For 18 films with (110) faces that contain sulfur, the table reports the mean nearest-neighbour distance, electron affinity and minimum direct gap, computed at the r2SCAN level in the unnamed plane-wave code.

```
crystal           crystal structure                    film  mean nearest-neighbour distance (Å)  electron affinity (eV)  minimum direct gap (eV)
Li2S(110)              antifluorite                   4.0 Å                                2.369                     1.5                      4.0
LaSO(110)                      Cmce                   8.0 Å                                2.200                     1.6                      2.4
Pb2SeS(110)                    P4mm                  18.4 Å                                2.803                     3.3                      1.3
ZnS(110)                zinc blende                  11.6 Å                                2.289                     3.4                      2.9
Pb7SeS6(110)                   C2/m                   8.3 Å                                2.714                     3.4                      1.5
Pb7Se2S5(110)                  C2/m                   8.2 Å                                2.741                     3.5                      1.5
Mg5Zn5Te6S4(110)                  –  11 Å, S at the surface                                2.488                     3.5                      2.1
Th5Si5S4O16(110)                  –  13 Å, S at the surface                                1.826                     3.7                      2.5
Ga2Ag2TeS3(110)                   –  8 Å, Te at the surface                                2.376                     3.7                      2.1
AgGaS2(110)                   I-42d                  10.0 Å                                2.307                     4.1                      2.1
SiS2(110)                     I-42d                  11.7 Å                                2.089                     4.2                      2.9
CdS(110)                zinc blende                  14.4 Å                                2.508                     4.4                      1.9
Cu2SiS3(110)                 Cmc2_1                   5.4 Å                                2.143                     4.6                      1.3
Cd2SeS(110)                  P4/mmm                  11.0 Å                                2.706                     4.9                      1.3
InAgS2(110)                  Pna2_1                  10.6 Å                                2.426                     4.9                      1.1
TiS2(110)                    Pca2_1                  12.7 Å                                2.352                     4.9                      0.8
TaAgS3(110)                    Cmcm                   6.5 Å                                2.409                     5.0                      0.8
SnSeS(110)                     Imma                  10.6 Å                                2.571                     5.2                      0.9
```

SnSeS(110) shows the largest electron affinity in the set, 5.2 eV, while Li2S(110) shows the smallest, 1.5 eV. In general, a larger minimum direct gap is accompanied by a smaller electron affinity, with some exceptions. The tendency does not hold for SiS2(110) and Pb2SeS(110). Although the minimum direct gap of SiS2(110) is larger (2.9 eV compared with 1.3 eV), its electron affinity, 4.2 eV, is larger than that of Pb2SeS(110), 3.3 eV.